# Computed volume per atom and density of crystals that contain niobium

Calculations with PBE in VASP 6.6.1 give the volume per atom and density of 11 crystals that contain niobium. The table collects the results. Unlike the other columns, the mean atomic mass requires no calculation. The formula determines it.

```json
[
  {"crystal": "Nb3WC4", "structure": "P6/mmm", "volume per atom (Å³)": 13.5, "density (g/cm³)": 7.8, "mean atomic mass (u)": 63.83},
  {"crystal": "NbAl2F3", "structure": "R-3m", "volume per atom (Å³)": 13.5, "density (g/cm³)": 4.2, "mean atomic mass (u)": 33.98},
  {"crystal": "Zr2NbN3", "structure": "R-3m", "volume per atom (Å³)": 13.8, "density (g/cm³)": 6.4, "mean atomic mass (u)": 52.90},
  {"crystal": "Hf3NbO", "structure": "P4/mmm", "volume per atom (Å³)": 17.2, "density (g/cm³)": 12.4, "mean atomic mass (u)": 128.88},
  {"crystal": "Nb2W", "structure": "P4_2/mnm", "volume per atom (Å³)": 22.0, "density (g/cm³)": 9.3, "mean atomic mass (u)": 123.22},
  {"crystal": "BaNb3", "structure": "Cu3Au type", "volume per atom (Å³)": 22.4, "density (g/cm³)": 7.7, "mean atomic mass (u)": 104.01},
  {"crystal": "Hf2NbN2", "structure": "P6/mmm", "volume per atom (Å³)": 23.9, "density (g/cm³)": 6.6, "mean atomic mass (u)": 95.58},
  {"crystal": "KNb", "structure": "WC type", "volume per atom (Å³)": 25.6, "density (g/cm³)": 4.3, "mean atomic mass (u)": 66.00},
  {"crystal": "Nb3MoTe8", "structure": "P-6m2", "volume per atom (Å³)": 28.0, "density (g/cm³)": 6.9, "mean atomic mass (u)": 116.29},
  {"crystal": "SrNb", "structure": "CsCl type", "volume per atom (Å³)": 28.1, "density (g/cm³)": 5.3, "mean atomic mass (u)": 90.26},
  {"crystal": "Rb3NbS3", "structure": "P6mm", "volume per atom (Å³)": 28.1, "density (g/cm³)": 3.8, "mean atomic mass (u)": 63.64}
]
```

Crystals with a higher density tend to have a higher mean atomic mass as well. The rule is not strict. Nb3WC4 is an exception. Its density is higher than that of Hf2NbN2 (7.8 g/cm³ against 6.6 g/cm³). Yet its mean atomic mass, 63.83 u, is lower than that of Hf2NbN2, 95.58 u. Why is Hf2NbN2 less dense than Nb3WC4, when its atoms are heavier? The answer lies in the volume per atom, 23.9 Å³ for Hf2NbN2 and 13.5 Å³ for Nb3WC4. Density is mean atomic mass divided by this volume. Another exception appears when Zr2NbN3 is compared with KNb. Zr2NbN3 has a higher density (6.4 g/cm³ against 4.3 g/cm³). Its mean atomic mass is still lower (52.90 u against 66.00 u). KNb is less dense than Zr2NbN3 despite heavier atoms. Its volume per atom is 25.6 Å³, whereas that of Zr2NbN3 is 13.8 Å³. The greater volume explains the lower density. At the top of the range lies Hf3NbO, with a density of 12.4 g/cm³. At the bottom lies Rb3NbS3, with 3.8 g/cm³.